Band gaps of crystals that contain oxygen

Here we have 16 crystals that contain oxygen, and the table gives their band gaps as we calculate them with LAK in VASP 6.6.1. Before these calculations, we relax the crystal structures with a different method, r2SCAN. We work out the mean atomic mass from the formula, so it isn't a result of the calculations.

```
crystal                band gap (eV)  mean atomic mass (u)
ZrHfTi2O8 (P422)               3.511                  41.1
ZrTiO4 (I-4m2)                 2.736                  33.8
LuTa3O9 (P2_1/m)               4.123                  66.3
ZnMoO4 (I4_1/a)                2.204                  37.6
HfWO5 (Pmn2_1)                 1.306                  63.2
ScAlCO (R-3m)                  0.771                  25.0
La2TiFeO6 (Fm-3m)              0.000                  47.8
Zn5CuO6 (P3m1)                 0.000                  40.5
Sr2Ti2Bi2OF2 (I4/mmm)          0.000                  82.5
KScPb2O6 (Amm2)                0.000                  59.4
SrNb2SnO6 (P4/mmm)             0.000                  48.8
HfTiO4 (P2_12_12)              3.275                  48.4
MgFeO2 (P4/mmm)                0.000                  28.0
LiTiO2 (R3m)                   0.000                  21.7
Mg5ZnO6 (Cmmm)                 3.860                  23.6
Hf3TiO8 (Cmmm)                 2.186                  59.3
```

Mean atomic mass goes up and down with no clear relation to band gap in these crystals. Averaging the band gap over the 4 crystals that contain hafnium gives 2.570 eV. Over the remaining crystals it gives 1.141 eV.